The surface energy and mean nearest-neighbour distance of films that contain silicon

The table below collects the surface energy and mean nearest-neighbour distance of 11 films that contain silicon, all of them calculated with PET-OMAD-S in UPET.

| crystal | crystal structure | film | surface energy (J/m²) | mean nearest-neighbour distance (Å) |
|---|---|---|---|---|
| Si2Ge5C(11-20) | P3m1 | 7.5 Å | 0.9 | 2.208 |
| Ti2SiC(100) | P2_1/m | 14.0 Å | 1.5 | 2.177 |
| BaSi2(11-20) | P6/mmm | 4.1 Å | 0.6 | 2.701 |
| WSi2(001) | I4/mmm | 15.6 Å | 2.5 | 2.564 |
| WMoSi4(110) | Cmme | 7.9 Å | 2.7 | 2.448 |
| IrSi(100) | Pnma | 13.9 Å | 2.8 | 2.393 |
| TiSi(100) | Cmmm | 10.9 Å | 1.7 | 2.617 |
| SiGeO4(100) | P-42_1m | 6.5 Å | 1.1 | 1.764 |
| TiSi2(100) | Cmcm | 7.0 Å | 2.1 | 2.465 |
| WMo2Si6(001) | C222 | 13.2 Å | 1.8 | 2.503 |
| Si2Ge2SnC(100) | Imm2 | 3.8 Å | 1.0 | 2.044 |

Of the crystals listed, BaSi2(11-20) has the largest mean nearest-neighbour distance, 2.701 Å, and SiGeO4(100) the smallest, at 1.764 Å. If one sets the mean nearest-neighbour distance against the surface energy, no consistent pattern emerges for these crystals.